Table of mean nearest-neighbour distance and formation energy: crystals that contain tin

Each row below is one of 9 crystals that contain tin, with its mean nearest-neighbour distance and formation energy as calculated by VASP using PBEsol.

```
crystal      structure  mean nearest-neighbour distance (Å)  formation energy (eV/atom)
Th2Sn           I4/mcm                                3.212                      -0.476
Zn2Sn2TeSe3     P4/mmm                                2.842                      -0.304
AuSn              Pnma                                2.792                      -0.197
Sn4TeSe2S5          Cm                                2.628                      -0.349
MnFe2Sn         P4/mmm                                2.548                       0.080
TiSn3Se2S6          C2                                2.502                      -0.575
Zn2GeSnAs4        Aem2                                2.448                      -0.107
GeSnPb3C3          R3m                                2.297                       1.106
TiSnC2            R-3m                                2.238                       0.423
```

On the whole, formation energy and mean nearest-neighbour distance move in opposite directions here: a higher formation energy usually comes with a smaller mean nearest-neighbour distance. An example that goes the other way: the formation energy of Zn2Sn2TeSe3 (-0.304 eV/atom) is higher than that of TiSn3Se2S6 (-0.575 eV/atom), and still Zn2Sn2TeSe3 has a larger mean nearest-neighbour distance, 2.842 Å compared with 2.502 Å. Of all entries, TiSnC2 has the smallest mean nearest-neighbour distance and Th2Sn the largest, at 2.238 Å and 3.212 Å respectively.